Phosphorus-doped crystals: change in volume per atom and substitution energy

MACE-MPA-0 calculations in MACE gave the change in volume per atom and substitution energy listed here for 9 phosphorus-doped crystals.

```json
[
  {"crystal": "SiGe6C", "crystal structure": "P3m1", "defect": "P-doped, cell of 32 atoms", "change in volume (%)": -1.29, "substitution energy (eV)": -0.39},
  {"crystal": "SiSn", "crystal structure": "P3m1", "defect": "P-doped, cell of 24 atoms", "change in volume (%)": -2.53, "substitution energy (eV)": -0.21},
  {"crystal": "TaSiC2", "crystal structure": "P-4m2", "defect": "P-doped, cell of 32 atoms", "change in volume (%)": 2.90, "substitution energy (eV)": 0.03},
  {"crystal": "HfC", "crystal structure": "rock salt", "defect": "P-doped, cell of 32 atoms", "change in volume (%)": 2.25, "substitution energy (eV)": 0.70},
  {"crystal": "ZrTi4N5", "crystal structure": "I4/m", "defect": "P-doped, cell of 30 atoms", "change in volume (%)": 2.94, "substitution energy (eV)": 2.06},
  {"crystal": "Zr2CN", "crystal structure": "R-3m", "defect": "P-doped, cell of 28 atoms", "change in volume (%)": 2.98, "substitution energy (eV)": 2.21},
  {"crystal": "SrAg4PbO4", "crystal structure": "C2", "defect": "P-doped, cell of 30 atoms", "change in volume (%)": 3.39, "substitution energy (eV)": 2.49},
  {"crystal": "SrTiO3", "crystal structure": "cubic perovskite", "defect": "P-doped, cell of 40 atoms", "change in volume (%)": 3.54, "substitution energy (eV)": 7.56},
  {"crystal": "BN", "crystal structure": "wurtzite", "defect": "P-doped, cell of 36 atoms", "change in volume (%)": 7.30, "substitution energy (eV)": 8.14}
]
```

In most pairs of crystals, the one with the larger change in volume per atom also has the higher substitution energy. P-doped SiGe6C goes against this: its change in volume per atom is larger than that of P-doped SiSn (-1.29 % against -2.53 %), yet its substitution energy is lower (-0.39 eV against -0.21 eV). The substitution energy ranges from -0.39 eV for P-doped SiGe6C to 8.14 eV for P-doped BN. The energies given are those of neutral defects, taking atoms from or giving them to the pure elements.